Point defects in crystals that contain tellurium: calculated distance to the site's neighbours and change in volume per atom

The values below are distance to the site's neighbours and change in volume per atom of 12 point defects in crystals that contain tellurium, computed with PBE+D3(BJ) as implemented in VASP.

\begin{tabular}{lrrrr}
\hline
crystal & crystal structure & defect & mean distance to neighbours (Å) & change in volume (\%) \\
\hline
AuSbTe2 & R3m & Pb-doped, cell of 28 atoms & 3.0861 & 2.62 \\
NbWTe2S2 & P3m1 & 12.5\% Bi & 3.0745 & -0.55 \\
SbTe & P-3m1 & 4.17\% As & 2.9732 & -0.57 \\
Zr2Hf3Te5S5 & P3m1 & 20\% I & 2.9341 & 0.16 \\
HfSnTeSe3 & P3m1 & 8.33\% Cl & 2.8079 & 0.67 \\
GaIn3Te4 & P3m1 & Cd-doped, cell of 32 atoms & 2.8011 & -0.98 \\
In4TeSeS2 & P3m1 & As-doped, cell of 32 atoms & 2.6443 & -1.94 \\
ZrHfTe2S2 & Pm & 12.5\% As & 2.6159 & -0.40 \\
TaMoTeSe3 & P3m1 & V-doped, cell of 24 atoms & 2.5373 & -0.96 \\
HfTe2 & CdI2 type & P-doped, cell of 27 atoms & 2.5188 & -1.18 \\
Ga3InTe4 & P3m1 & 6.25\% As & 2.4788 & -2.62 \\
Sb2TeSeS & R3m & Zn-doped, cell of 35 atoms & 2.3134 & -0.96 \\
\hline
\end{tabular}

Of all entries, Pb-doped AuSbTe2 has the largest change in volume per atom, 2.62 %, and Ga3InTe4 with 6.25% As the smallest, -2.62 %. In this table, change in volume per atom and distance to the site's neighbours tend to rise together. The tendency does not hold for Zn-doped Sb2TeSeS and As-doped In4TeSeS2. With -0.96 % against -1.94 %, Zn-doped Sb2TeSeS leads in change in volume per atom, while its distance to the site's neighbours of 2.3134 Å is smaller than the 2.6443 Å of As-doped In4TeSeS2.